## Calculated electron affinity, ionisation energy and minimum direct gap for films that contain cadmium

Below are electron affinity, ionisation energy and minimum direct gap for 10 films that contain cadmium. Every value is a calculated result. The calculations used HISS and were run in the unnamed plane-wave code. The crystal structures were relaxed beforehand with HSE06.

| crystal | crystal structure | film | electron affinity (eV) | ionisation energy (eV) | minimum direct gap (eV) |
|---|---|---|---|---|---|
| Mg2CdSeS2(100) | Cmc2_1 | 6.2 Å | 2.9 | 7.1 | 4.11 |
| CdSiN2(010) | Pna2_1 | 6.7 Å | 3.4 | 6.6 | 3.61 |
| Zn2Cd2SeS3(11-20) | R3m | 8.0 Å | 3.7 | 6.9 | 3.22 |
| Cd2SeS(110) | I-42d | 6.3 Å | 3.7 | 6.6 | 2.89 |
| CdHg2Se2S(100) | Cmc2_1 | 6.4 Å | 4.0 | 6.7 | 2.65 |
| Mg2CdHgTe4(11-20) | P3m1 | 11.4 Å | 3.6 | 6.0 | 2.41 |
| Cd3Hg2SeS4(100) | I-4m2 | 6.3 Å | 4.0 | 6.2 | 2.17 |
| Cd2SiSnP4(100) | I-4 | 11.5 Å | 3.9 | 5.6 | 1.71 |
| Mg2ZnCdSe4(100) | I-42m | 8.9 Å | 5.4 | 6.8 | 1.51 |
| CdSn4Se5(110) | I4/m | 13.2 Å | 3.6 | 4.6 | 1.28 |

For Mg2CdSeS2(100), the minimum direct gap is 4.11 eV. No other crystal in the table reaches this value. At the other end, CdSn4Se5(110) has the smallest minimum direct gap, 1.28 eV. The minimum direct gap and the ionisation energy mostly rise together. Where the minimum direct gap is larger, the ionisation energy is usually higher too. Compare Mg2CdHgTe4(11-20) with Mg2ZnCdSe4(100). The minimum direct gap is 2.41 eV for Mg2CdHgTe4(11-20) and 1.51 eV for Mg2ZnCdSe4(100), so it is larger for Mg2CdHgTe4(11-20). The ionisation energy is 6.0 eV for Mg2CdHgTe4(11-20) and 6.8 eV for Mg2ZnCdSe4(100), which is lower for Mg2CdHgTe4(11-20). Of the crystals in the table, 5 contain sulfur. Their mean minimum direct gap is 3.01 eV. For the rest the mean is 2.10 eV.